# Net spin moment per atom and surface energy across films that contain nickel

We calculate the net spin moment per atom and surface energy of 8 films that contain nickel with LDA, using VASP, and collect the results below.

| crystal | crystal structure | film | net moment per atom (μB) | surface energy (J/m²) |
|---|---|---|---|---|
| NiWO4(001) | P2/c | 7.3 Å | 0.28 | 1.7 |
| MnNiS2(10-10) | R-3m | 3.8 Å | 0.32 | 0.2 |
| Li2FeNiO4(100) | I-4m2 | 5.9 Å | 0.38 | 0.8 |
| NiPt(11-20) | R-3m | 8.0 Å | 0.50 | 2.6 |
| NiPd(11-20) | R-3m | 7.9 Å | 0.50 | 2.3 |
| Ni5Pd2(100) | C2/m | 8.3 Å | 0.56 | 2.4 |
| Ni6Pt(100) | C2/m | 14.9 Å | 0.56 | 2.9 |
| Co2Ni2Pd(110) | I4mm | 3.5 Å | 1.08 | 2.6 |

The surface energy and the net spin moment per atom mostly increase together across the table. Compare NiPt(11-20) and Ni5Pd2(100). The surface energy of NiPt(11-20) is higher, 2.6 J/m² against 2.4 J/m², yet its net spin moment per atom of 0.50 μB is smaller than the 0.56 μB of Ni5Pd2(100). Co2Ni2Pd(110) tops the table in net spin moment per atom with 1.08 μB. NiWO4(001) sits at the bottom with 0.28 μB. Splitting the table, the 3 crystals that contain palladium give a mean net spin moment per atom of 0.71 μB, the remaining ones 0.41 μB.